## Films with (010) faces: ionisation energy and minimum direct gap

Here are 11 films with (010) faces with their ionisation energy and minimum direct gap. The values come from LDA calculations run in SIESTA 5.4.2. These runs start from structures that PBEsol had already relaxed.

| crystal | crystal structure | film | ionisation energy (eV) | minimum direct gap (eV) |
|---|---|---|---|---|
| HfTiO4(010) | Pc | 9.9 Å | 7.48 | 3.0 |
| AlBN2(010) | Cm | 4.1 Å | 5.12 | 1.4 |
| Y2Hf2O7(010) | C2/m | 14.1 Å | 5.73 | 3.7 |
| Al3Ga2As3P2(010) | Cm | 7.9 Å | 5.42 | 1.4 |
| YTaO4(010) | P2/c | 5.4 Å | 7.87 | 4.6 |
| AgBi2S3Cl(010) | P2_1/m | 7.9 Å | 5.33 | 0.9 |
| AgIrTe4(010) | P2_1/c | 6.6 Å | 4.81 | 0.3 |
| TlBiCl4(010) | Cmmm | 5.1 Å | 6.65 | 2.3 |
| Ga2Se3(010) | Cc | 17.5 Å | 5.47 | 1.2 |
| SiGe3(010) | Imm2 | 19.6 Å, H-capped | 4.23 | 0.2 |
| CsPbBr3(010) | Pnma | 9.1 Å | 5.88 | 3.1 |

YTaO4(010) has the largest minimum direct gap in the table at 4.6 eV, and SiGe3(010) the smallest at 0.2 eV. On the whole, minimum direct gap goes up with ionisation energy: where the ionisation energy is higher, the minimum direct gap tends to be larger too. Compare HfTiO4(010) and Y2Hf2O7(010): HfTiO4(010) has an ionisation energy of 7.48 eV and Y2Hf2O7(010) one of 5.73 eV, so HfTiO4(010) has the higher ionisation energy. Its minimum direct gap is smaller, though: 3.0 eV for HfTiO4(010), 3.7 eV for Y2Hf2O7(010). Averaged over the 3 crystals that contain oxygen, the minimum direct gap is 3.8 eV. For the rest it is 1.3 eV.